Crystals that contain antimony: density, mean nearest-neighbour distance and formation energy

Here are 10 crystals that contain antimony with their density, mean nearest-neighbour distance and formation energy. The values were calculated with PET-MAD-S 1.6, using UPET. The mean atomic mass is not a result of the calculations. It follows directly from the formula.

```
crystal	structure	density (g/cm³)	mean nearest-neighbour distance (Å)	formation energy (eV/atom)	mean atomic mass (u)
Al5SbAs3P	Cm	3.60	2.4526	-0.54	51.24
K2Cd2SbP	P3m1	3.62	2.9056	-0.38	75.96
MgGeSb2	I-42d	4.50	2.6983	-0.13	85.11
Al2GaInSb4	Pm	4.91	2.6831	-0.23	90.69
B2SbP	R3m	4.92	2.0323	0.06	43.59
Ga4In6Sb3AsP6	Pm	5.02	2.5229	-0.30	79.69
Ga2InSb2P	I-4m2	5.29	2.5745	-0.23	88.13
AlIn5Sb6	P-4m2	5.42	2.7940	-0.24	110.97
RbK2Au3Sb2	R3m	6.54	3.0474	-0.53	124.76
IrSbS	Pmn2_1	9.82	2.4832	-0.57	115.35
```

The density ranges from 3.60 g/cm³ for Al5SbAs3P up to 9.82 g/cm³ for IrSbS. The mean atomic mass and the density mostly move together in this table, with a higher mean atomic mass usually meaning a higher density. The tendency does not hold for K2Cd2SbP and B2SbP. Although K2Cd2SbP has a higher mean atomic mass (75.96 u against 43.59 u), its density (3.62 g/cm³) is lower than that of B2SbP (4.92 g/cm³). The reason K2Cd2SbP ends up less dense than B2SbP, despite heavier atoms, is the room each atom occupies. In K2Cd2SbP it is 34.80 Å³ per atom, in B2SbP only 14.72 Å³. Density is simply mean atomic mass over volume per atom, and here the volume wins. Averaged over the 5 crystals that contain phosphorus, the density is 4.49 g/cm³. For the remaining crystals the mean is 6.24 g/cm³.